**Films that contain arsenic: electron affinity and ionisation energy**

This table covers electron affinity and ionisation energy for 7 films that contain arsenic. The numbers come from calculations. They were run in VASP with PBE+D3(BJ). Before these calculations, the structures were relaxed. The method for that step was PBEsol.

```
crystal	crystal structure	film	electron affinity (eV)	ionisation energy (eV)
Al3AsP2(11-20)	P3m1	7.8 Å	4.3	5.602
LiMgAs(100)	P4/nmm	7.9 Å	3.3	3.416
Ga2BSb2As(100)	Imm2	7.9 Å	4.3	4.372
AlGaInAs3(11-20)	P3m1	6.2 Å	4.7	5.076
BaZnAsF(100)	P4/nmm	4.2 Å	2.9	3.931
InAs(110)	–	9 Å, As at the surface	4.0	4.879
GaInSbAs(11-20)	R3m	4.3 Å	3.7	4.925
```

Among these crystals, AlGaInAs3(11-20) has the largest electron affinity. BaZnAsF(100) has the smallest one. Compare the electron affinity with the ionisation energy. Crystals with a larger electron affinity mostly have a higher ionisation energy too. This is a tendency, not a rule. Not every pair fits. Ga2BSb2As(100) has the larger electron affinity, 4.3 eV compared with 3.7 eV for GaInSbAs(11-20). Its ionisation energy, 4.372 eV, is lower than the 4.925 eV of GaInSbAs(11-20). 3 of the crystals contain gallium. Their mean electron affinity is 4.2 eV. For the others it is 3.6 eV.